# Crystals that contain arsenic: volume per atom and density

The following table contains calculated values of the volume per atom and density for 6 crystals that contain arsenic. The calculations were carried out in the unnamed code with r2SCAN+D3(BJ).

\begin{tabular}{lrrr}
\hline
crystal & structure & volume per atom (Å³) & density (g/cm³) \\
\hline
GaInSbAs & Cm & 28.215 & 5.6 \\
In7As6P & R3 & 27.675 & 5.5 \\
AsPTe3 & P2/m & 27.108 & 6.0 \\
Ga2In3As5 & R3m & 25.811 & 5.5 \\
Ga3AlAs4 & P-4m2 & 22.462 & 5.0 \\
AsH2C8SF3 & P-1 & 12.544 & 2.3 \\
\hline
\end{tabular}

Crystals with a larger volume per atom mostly have a higher density as well. An exception is found in GaInSbAs and AsPTe3: GaInSbAs has the larger volume per atom of the two (28.215 Å³ against 27.108 Å³), yet its density is lower than that of AsPTe3 (5.6 g/cm³ against 6.0 g/cm³). The relation used is: density = 1.6605 × mean atomic mass / volume per atom, where the mass is in u, the volume in Å³ and the density in g/cm³.